Using WC in Elk, we calculated the reflectance at 589 nm, median optical transition energy and extinction coefficient at 589 nm of 9 crystals that contain magnesium, which the table below summarizes. Structural relaxation had been carried out with HSE06 before the present calculations.

```
crystal	reflectance at 589 nm (%)	median optical transition energy (eV)	extinction coefficient at 589 nm
MgO (rock salt)	8.28	11.23	0.0
Mg3ZnS4 (P-43m)	16.54	6.51	0.0
Mg3ZnSe2S2 (Cmm2)	18.82	6.05	0.0
MgSiAs2 (I-42d)	40.34	3.87	0.3
MgP4 (P2_1/c)	36.28	4.14	0.5
MgAs2P2 (P2_1/c)	38.84	3.63	0.8
Mg2ZnAs2 (P3m1)	43.94	3.31	1.1
Mg2SiSnAs4 (I-4)	43.29	3.53	1.5
Mg4ZnHgAs4 (P3m1)	44.94	2.77	1.6
```

A higher reflectance at 589 nm is, in most cases, accompanied by a lower median optical transition energy. Compared with MgAs2P2, MgSiAs2 has a higher reflectance at 589 nm (40.34 % against 38.84 %) but a higher median optical transition energy (3.87 eV against 3.63 eV), contrary to the trend. The reflectance at 589 nm is highest for Mg4ZnHgAs4 (44.94 %) and lowest for MgO (8.28 %). The 5 crystals that contain arsenic have a mean reflectance at 589 nm of 42.27 %, compared with 19.98 % for the others.